### Bulk modulus, Young's modulus and mean nearest-neighbour distance for a set of crystals that contain cadmium

Values: bulk modulus, Young's modulus and mean nearest-neighbour distance of 16 crystals that contain cadmium, obtained from PET-OMat-S calculations run in UPET.

```
crystal                 bulk modulus (GPa)  Young's modulus (GPa)  mean nearest-neighbour distance (Å)
Cs2CdPbBr2Cl4 (P4/mmm)                  24                   25.9                                2.971
LaCdGe (P-6m2)                          57                   90.5                                2.894
Cd6HgTe7 (R3m)                          34                   34.0                                2.870
MgCdHg3Te5 (Imm2)                       33                   35.6                                2.861
Cd3Pd3Sb2 (Pm)                          74                   44.0                                2.775
Cd3Te2Se (Imm2)                         37                   37.3                                2.753
Mg4Zn3CdTe8 (R3m)                       36                   38.3                                2.734
Mg3ZnCd4Te5Se3 (Pm)                     38                   38.2                                2.688
MgCdHg3Se5 (Imm2)                       43                   40.4                                2.673
ZrInCdNi2 (Cmmm)                       104                   89.9                                2.638
Be2CdHgTe4 (P3m1)                       42                   47.6                                2.562
MgCdHgS3 (P3m1)                         53                   46.4                                2.524
Zn2CdSe3 (P6_3mc)                       50                   56.7                                2.516
MgZn4CdSe2S4 (C222)                     59                   67.3                                2.421
ZnBe2CdSe4 (Cm)                         60                   80.8                                2.329
Cd2SiGeO6 (R-3)                        197                  247.4                                1.927
```

The bulk modulus is highest for Cd2SiGeO6, at 197 GPa, and lowest for Cs2CdPbBr2Cl4, at 24 GPa. In most pairs of crystals, the one with the higher Young's modulus also has the higher bulk modulus. Compare LaCdGe and Cd3Pd3Sb2: the Young's modulus is 90.5 GPa against 44.0 GPa, so higher for LaCdGe, but the bulk modulus of LaCdGe, 57 GPa, is lower than the 74 GPa of Cd3Pd3Sb2.